The table below lists the work function and density of states near the Fermi level of 9 films that contain nitrogen, as calculated with r2SCAN+SOC in the unnamed plane-wave code. The structural parameters on which these values rest were obtained in an earlier relaxation with PBE.

| crystal | crystal structure | film | work function (eV) | DOS within 0.2 eV of the Fermi level (states/eV per atom) |
|---|---|---|---|---|
| HfN(001) | rock salt | 4.5 Å | 2.7 | 0.463 |
| HfTiN2(001) | Pmmn | 6.2 Å | 3.4 | 0.453 |
| Ti3WCN(010) | Imm2 | 4.3 Å | 3.5 | 0.709 |
| NbN(10-10) | – | 8 Å, Nb at the surface | 3.7 | 0.410 |
| TaMoCN(11-20) | P3m1 | 5.9 Å | 3.8 | 0.379 |
| TaNb2N3(10-10) | – | 8 Å, Ta at the surface | 4.1 | 0.455 |
| Nb2InN3(10-10) | – | 8 Å, In at the surface | 4.1 | 0.299 |
| TiTaN2(10-10) | P-3m1 | 12.7 Å | 4.2 | 0.572 |
| TaW2N3(11-20) | P-6m2 | 8.7 Å | 4.5 | 0.429 |

With 4.5 eV, TaW2N3(11-20) shows the largest work function of the set, while HfN(001), with 2.7 eV, shows the smallest. For this set of crystals, knowing the density of states near the Fermi level gives little indication of the work function. With almost equal density of states near the Fermi level, namely 0.463 states/eV per atom for HfN(001) and 0.455 states/eV per atom for TaNb2N3(10-10), the two crystals nevertheless show a clear difference in work function: 2.7 eV and 4.1 eV.